The table below lists elastic constant C11, elastic constant C33 and shear modulus for 12 crystals of space group P4/mmm, all calculated with LDA in VASP 6.6.1.

| crystal | C11 (GPa) | C33 (GPa) | shear modulus (GPa) |
|---|---|---|---|
| ScAlN2 | 512.63 | 434.32 | 187 |
| Sr2ZrPbO6 | 261.78 | 314.49 | 80 |
| MgZn2CdO4 | 290.33 | 267.38 | 72 |
| CaNbSO2 | 396.17 | 240.71 | 58 |
| YSc2GaN4 | 372.74 | 404.17 | 135 |
| MnZn2Ni | 237.24 | 185.56 | 55 |
| Mg3ZnSe4 | 136.82 | 138.32 | 47 |
| Ga2NiRu | 296.38 | 334.37 | 88 |
| Ba2TaFeO6 | 356.40 | 146.76 | 97 |
| BaNbSO2 | 298.08 | 253.62 | 73 |
| Zn2SeS | 157.44 | 158.00 | 47 |
| SrNbSeO2 | 334.19 | 220.22 | 60 |

Crystals with a higher shear modulus mostly have a higher elastic constant C11 as well, though not in every case. Ga2NiRu goes against this: its shear modulus is higher than that of CaNbSO2 (88 GPa against 58 GPa), yet its elastic constant C11 is lower, 296.38 GPa against 396.17 GPa. The highest elastic constant C11 in the table belongs to ScAlN2 at 512.63 GPa, and the lowest to Mg3ZnSe4 at 136.82 GPa.